The volume per atom and formation energy shown here were obtained from PBE calculations in VASP for 9 crystals that contain nickel.

| crystal | volume per atom (Å³) | formation energy (eV/atom) |
|---|---|---|
| SrNi5As3 (Cmcm) | 15.3 | −0.52 |
| CoNiSi4 (P4/nmm) | 13.0 | −0.44 |
| CoNi2P3 (Cmc2_1) | 12.2 | −0.49 |
| Zn6NiIr5B3 (Cmcm) | 12.7 | −0.26 |
| Er4Ni6RhP6 (Im-3m) | 14.5 | −0.96 |
| NiSi (P6_3/mmc) | 15.5 | −0.02 |
| DyIn3Ni (Pm-3m) | 21.3 | −0.30 |
| CoNi2RuSi8 (P4mm) | 13.6 | −0.39 |
| CaAl8Ni4 (I4/mmm) | 14.5 | −0.53 |

- Sorting the crystals by volume per atom did not bring them into any recognisable order of formation energy.
- The highest formation energy in the table was found for NiSi, at −0.02 eV/atom, while the lowest formation energy was that of Er4Ni6RhP6, at −0.96 eV/atom.
- For SrNi5As3 and NiSi, the volume per atom was nearly equal, 15.3 Å³ against 15.5 Å³, yet the formation energy differed clearly, −0.52 eV/atom against −0.02 eV/atom.
- The 3 crystals that contain silicon had a mean formation energy of −0.28 eV/atom, while the mean for the remaining crystals was −0.51 eV/atom.